### Table of transverse speed of sound and density for crystals that contain hafnium

This data set lists the transverse speed of sound and density of 12 crystals that contain hafnium. All values were calculated with SevenNet-0 in SevenNet.

```
crystal        structure  transverse speed of sound (km/s)  density (g/cm³)
HfSiSn2O8           Immm                              3.56              6.9
SrHf2Si6PbO18       P312                              3.15              4.7
Sc4ZrHfO10          Amm2                              3.57              4.6
Hf2Ta3C5            C2/m                              3.14             13.7
MgHfCdGeO6            R3                              3.35              7.1
Hf6TiC7             R-3m                              3.56             11.6
HfNbFe4            F-43m                              2.27              9.9
HfWN2                P-6                              1.89             14.1
BaHf2PbO6           Pmm2                              2.91              9.0
Hf2CoCu           P4/mmm                              1.32             12.3
HfTi2C3             Immm                              4.25              7.8
Hf8C3N3               Cm                              2.60             12.9
```

HfTi2C3 has the highest transverse speed of sound of all entries, at 4.25 km/s. At the other end is Hf2CoCu, with 1.32 km/s. In most cases, the entries with a higher density are those with a lower transverse speed of sound. One counter-example is Hf2Ta3C5, whose density of 13.7 g/cm³ is higher than the 9.9 g/cm³ of HfNbFe4. Even so, its transverse speed of sound is higher, at 3.14 km/s compared with 2.27 km/s.